# The mean nearest-neighbour distance, transverse speed of sound and shear modulus of crystals of four elements

Using SevenNet at the SevenNet-l3i5 level, the mean nearest-neighbour distance, transverse speed of sound and shear modulus were worked out for 9 crystals of four elements, as the table shows.

| crystal | structure | mean nearest-neighbour distance (Å) | transverse speed of sound (km/s) | shear modulus (GPa) |
|---|---|---|---|---|
| CdSiSbAs | I2_12_12_1 | 2.54 | 1.7 | 15.13 |
| Zn2Cd2SeS3 | Cm | 2.43 | 2.0 | 17.73 |
| AlGaAsP | I2_12_12_1 | 2.40 | 3.0 | 34.97 |
| ZrHfGe2O6 | P4/mmm | 2.19 | 3.1 | 59.41 |
| CaHfO2F2 | R3m | 2.16 | 3.0 | 58.36 |
| YGaIn2N4 | I-4 | 2.08 | 2.7 | 44.11 |
| CaLaAlO4 | I4mm | 2.07 | 3.8 | 74.08 |
| MgZnAl4O8 | Cm | 1.91 | 4.2 | 66.33 |
| Sb2AsPO10 | C2 | 1.72 | 3.1 | 42.38 |

Where the transverse speed of sound was higher, the shear modulus was usually higher too. Not every pair followed this tendency. Sb2AsPO10 had the higher transverse speed of sound (3.1 km/s against 3.0 km/s for CaHfO2F2), yet its shear modulus was lower: 42.38 GPa against 58.36 GPa.